The mean nearest-neighbour distance and density given below for 16 crystals of two elements were obtained from PET-OMAD-S calculations performed with UPET 0.3.1.

| crystal | structure | mean nearest-neighbour distance (Å) | density (g/cm³) |
|---|---|---|---|
| BaI2 | P-62m | 3.507 | 5.4 |
| Sr2Si | antifluorite | 3.259 | 3.2 |
| MgPb | C2/m | 3.132 | 7.6 |
| YZn | CsCl type | 3.049 | 5.9 |
| ScPd | CsCl type | 2.828 | 7.2 |
| Nb3Mo | Fm-3m | 2.798 | 9.2 |
| Ag3As | P6_3cm | 2.680 | 9.3 |
| Cu3Bi2 | P-3m1 | 2.641 | 10.2 |
| HfS2 | P2_1/c | 2.523 | 6.9 |
| SnF2 | fluorite | 2.512 | 5.3 |
| NbS | WC type | 2.501 | 6.8 |
| V3As | Pm-3n | 2.407 | 7.4 |
| Si11Sn | Cm | 2.362 | 2.8 |
| Hf2C | CdI2 type | 2.255 | 12.6 |
| ScBe5 | P6/mmm | 2.251 | 2.4 |
| Si3C | P-4m2 | 2.052 | 2.7 |

The mean nearest-neighbour distance and the density do not appear to be correlated in any obvious way for these crystals.